## Calculated band gaps of crystals of space group R-3c

For 13 crystals of space group R-3c, the band gaps were calculated with r2SCAN. The calculations were run in the unnamed code, and the results are collected in the table below. The structures were not relaxed at the level used here. They were relaxed beforehand with PBE. Mean atomic masses are taken from the formula of each crystal.

| crystal | band gap (eV) | mean atomic mass (u) |
|---|---|---|
| CoF3 | 0.00 | 29 |
| Ni2O3 | 0.00 | 33 |
| Ti2O3 | 0.00 | 29 |
| ScMnO3 | 0.00 | 30 |
| LaMnO3 | 0.00 | 48 |
| V2O3 | 0.00 | 30 |
| NbCuO3 | 0.41 | 41 |
| Co2O3 | 1.25 | 33 |
| FeF3 | 1.52 | 28 |
| In2O3 | 1.53 | 56 |
| Ga2O3 | 3.08 | 37 |
| Al2O3 | 6.73 | 20 |
| AlF3 | 8.52 | 21 |

No clear trend connects the mean atomic mass with the band gap here. Down the group, the band gap falls at each step: Al2O3 6.73 eV, Ga2O3 3.08 eV, In2O3 1.53 eV.